Formation energy and effective hole mass for a set of crystals that contain tellurium

The table lists the formation energy and effective hole mass of 10 crystals that contain tellurium, calculated with RPBE in SIESTA.

| crystal | structure | formation energy (eV/atom) | hole mass (mₑ) |
|---|---|---|---|
| Mg5TeSe2S2 | R3m | −1.210 | 0.51 |
| Sc2GeTe4 | Cccm | −0.807 | 0.50 |
| CdPbTeSe | P3m1 | −0.477 | 0.58 |
| Cd3Pb3Te3SeS2 | Cm | −0.431 | 0.48 |
| Cd6HgTe7 | R3m | −0.440 | 0.13 |
| Mg4TeSe3 | R3m | −1.154 | 0.53 |
| Cs6TeSF2 | Fm-3m | −1.834 | 1.22 |
| ZnBe3TeSe2S | Cm | −0.549 | 0.36 |
| Cd3Pb3Te3Se2S | Cm | −0.439 | 0.47 |
| ZnBe3Te3S | R3m | −0.344 | 0.31 |

Cs6TeSF2 has the largest effective hole mass in the table (1.22 mₑ), and Cd6HgTe7 has the smallest effective hole mass (0.13 mₑ). Crystals with a higher formation energy tend to have a smaller effective hole mass.

Compared with Mg5TeSe2S2, CdPbTeSe has a higher formation energy (−0.477 eV/atom against −1.210 eV/atom), while its effective hole mass is larger (0.58 mₑ against 0.51 mₑ). Cd3Pb3Te3SeS2 and Cd6HgTe7 also depart from the trend. Cd3Pb3Te3SeS2 has the higher formation energy (−0.431 eV/atom against −0.440 eV/atom), but its effective hole mass is larger than that of Cd6HgTe7 (0.48 mₑ against 0.13 mₑ).